The shear modulus, volume per atom, longitudinal speed of sound and density of crystals of space group Cm

We report the calculated shear modulus, volume per atom, longitudinal speed of sound and density of 10 crystals of space group Cm. All values come from PET-OMat-S runs in UPET.

<table>
<tr><th>crystal</th><th>shear modulus (GPa)</th><th>volume per atom (Å³)</th><th>longitudinal speed of sound (km/s)</th><th>density (g/cm³)</th></tr>
<tr><td>Al5As2P3</td><td>43.3</td><td>21.88</td><td>6.83</td><td>2.87</td></tr>
<tr><td>NaLiSi4N6</td><td>118.6</td><td>10.40</td><td>10.39</td><td>3.01</td></tr>
<tr><td>LiCrSeS</td><td>30.9</td><td>17.18</td><td>4.79</td><td>4.11</td></tr>
<tr><td>Sn4Se3S5</td><td>24.3</td><td>25.59</td><td>3.77</td><td>4.71</td></tr>
<tr><td>Sc2Al3InN6</td><td>119.1</td><td>10.34</td><td>8.37</td><td>4.95</td></tr>
<tr><td>HfTi7Si8</td><td>91.9</td><td>15.26</td><td>7.30</td><td>5.02</td></tr>
<tr><td>HfSi3Ge2N8</td><td>158.5</td><td>9.95</td><td>8.34</td><td>6.20</td></tr>
<tr><td>Al3Ga3Bi2N4</td><td>47.6</td><td>16.19</td><td>4.85</td><td>6.53</td></tr>
<tr><td>Al2Ni3Sb2</td><td>52.7</td><td>16.12</td><td>5.14</td><td>6.97</td></tr>
<tr><td>IrRuW2O10</td><td>86.2</td><td>13.51</td><td>6.47</td><td>7.21</td></tr>
</table>

Crystals with a larger volume per atom tend to have a lower shear modulus. Compared with LiCrSeS, Al5As2P3 has a larger volume per atom, 21.88 Å³ against 17.18 Å³, and nevertheless a higher shear modulus, 43.3 GPa against 30.9 GPa.